Computed mean nearest-neighbour distance and minimum direct gap of crystals that contain calcium

Using the unnamed code with r2SCAN+SOC, the mean nearest-neighbour distance and minimum direct gap were calculated for 8 crystals that contain calcium, and the table below presents them side by side. The mean atomic mass given in the table is not a result of the calculations but follows directly from the chemical formula.

\begin{tabular}{lrrrr}
\hline
crystal & structure & mean nearest-neighbour distance (Å) & mean atomic mass (u) & minimum direct gap (eV) \\
\hline
CaZrSeC & P3m1 & 2.262 & 56 & 1.230 \\
CaCd3O4 & Pm-3m & 2.362 & 55 & 1.502 \\
Ba2CaTeO6 & Fm-3m & 2.174 & 54 & 4.174 \\
Ca3SiSe & P3m1 & 2.962 & 45 & 1.100 \\
CaTi2PbO6 & P4mm & 1.982 & 44 & 3.216 \\
BaCaTi2O6 & Fm-3m & 2.127 & 37 & 2.226 \\
Ca3SiS & P3m1 & 2.886 & 36 & 1.085 \\
CaMoO4 & I4\_1/a & 1.888 & 33 & 3.800 \\
\hline
\end{tabular}

The table suggests that the mean nearest-neighbour distance runs against the minimum direct gap, so that a larger minimum direct gap generally goes along with a smaller mean nearest-neighbour distance. Compare Ba2CaTeO6 with CaTi2PbO6: Ba2CaTeO6 has the larger minimum direct gap, 4.174 eV against 3.216 eV, while its mean nearest-neighbour distance of 2.174 Å is larger than the 1.982 Å of CaTi2PbO6. Among the crystals in the table, 5 contain oxygen. Their mean minimum direct gap is 2.984 eV, whereas the mean for the others is 1.138 eV.